Computed elastic constant C11, elastic constant C12 and longitudinal speed of sound of crystals that contain scandium

The table that follows gives calculated values of elastic constant C11, elastic constant C12 and longitudinal speed of sound for 13 crystals that contain scandium. All calculations were run in MACE 0.3.16 with MACE-MPA-0. Calculations of this kind do not show whether all of these crystals can be made. Some of them exist only on paper.

| crystal | C11 (GPa) | C12 (GPa) | longitudinal speed of sound (km/s) |
|---|---|---|---|
| ScZn3InO6 (R3m) | 204 | 121.35 | 6.0 |
| Sc5Al2N7 (R-3m) | 425 | 127.26 | 9.9 |
| ScAlGa2O6 (P-6m2) | 258 | 202.31 | 7.3 |
| LaScB2Se6 (R-3) | 83 | 45.66 | 4.0 |
| Sc6In2O (Fm-3m) | 114 | 51.82 | 5.4 |
| YSc2AlN4 (R-3m) | 351 | 121.78 | 8.6 |
| ScPdSn (half-Heusler) | 105 | 63.14 | 4.1 |
| Sc5FeSb3 (P6_3/mcm) | 133 | 59.11 | 4.5 |
| YScN2 (P4/nmm) | 368 | 77.25 | 8.4 |
| ScRe6Ge6 (P6/mmm) | 299 | 191.00 | 4.7 |
| ScInN2 (P-4m2) | 202 | 63.39 | 5.9 |
| Sc3PbB (Pm-3m) | 145 | 23.83 | 5.0 |
| ScP (rock salt) | 240 | 32.59 | 7.7 |

Within this set, Sc5Al2N7 shows the highest longitudinal speed of sound and LaScB2Se6 the lowest. Broadly speaking, elastic constant C11 and longitudinal speed of sound move together: the crystals whose elastic constant C11 is higher mostly show a higher longitudinal speed of sound.

The tendency is not without exceptions. Thus ScRe6Ge6 has a higher elastic constant C11 than ScZn3InO6 (299 GPa against 204 GPa), yet its longitudinal speed of sound is lower: 4.7 km/s compared with 6.0 km/s. Taken together, the 3 crystals that contain aluminium reach a mean longitudinal speed of sound of 8.6 km/s. For the remaining crystals the mean is 5.6 km/s.